We calculated minimum direct gaps for 9 crystals that contain lead. The method was HSE06@PBE. The program was GPAW. The results are listed below. The crystal structures were relaxed with PBEsol before these calculations. Unlike the other columns, the mean atomic mass needs no calculation. It is fixed by the formula.

```
crystal     structure  minimum direct gap (eV)  mean atomic mass (u)
MgZr2PbO6        Pmm2                    4.528                    51
Ta2PbO6         P-31m                    4.479                    74
WPb2O5           C2/m                    4.329                    85
PbAs2O6         P-31m                    3.833                    50
Al2PbS4          Cccm                    3.518                    56
CsPbCl3           R3m                    2.489                    89
CsLiPb2Br6     P4/mmm                    2.175                   103
SrHf2PbS6        Amm2                    1.932                    84
Pb4TeSe2S          Cm                    0.720                   143
```

The minimum direct gap ranges from 0.720 eV for Pb4TeSe2S to 4.528 eV for MgZr2PbO6. A larger minimum direct gap tends to go with a lower mean atomic mass. Compare Ta2PbO6 with PbAs2O6. The minimum direct gap of Ta2PbO6, 4.479 eV, is larger than the 3.833 eV of PbAs2O6. The mean atomic mass of Ta2PbO6, 74 u, is higher than the 50 u of PbAs2O6. This goes against the tendency. The mean minimum direct gap is 4.292 eV for the 4 crystals that contain oxygen. For the remaining crystals it is 2.167 eV.